None of the values in this table are measured. The basal-plane Drude plasma energy and elastic constant C13 of these 6 crystals of space group I4/mmm come from PBE calculations carried out in GPAW. Do not confuse the mean atomic mass with the calculated values. It is taken from the formula.

```
crystal  mean atomic mass (u)  basal-plane Drude plasma energy (eV)  C13 (GPa)
In                     114.82                                  10.3       37.2
HfAl3                   64.86                                   4.9       50.6
TaAl3                   65.47                                   1.9       56.5
NbMo2                   94.94                                   7.4      143.2
TaMo2                  124.28                                   7.1      153.4
WMo2                   125.25                                   7.9      172.0
```

As a rule, the crystals with a higher elastic constant C13 also have a higher mean atomic mass, though the rule is not strict. TaAl3 and In run against this: TaAl3 has the higher elastic constant C13 (56.5 GPa against 37.2 GPa), yet its mean atomic mass is lower (65.47 u against 114.82 u). Among the crystals that contain molybdenum, of which there are 3, the elastic constant C13 averages 156.2 GPa. The rest of the table averages 48.1 GPa.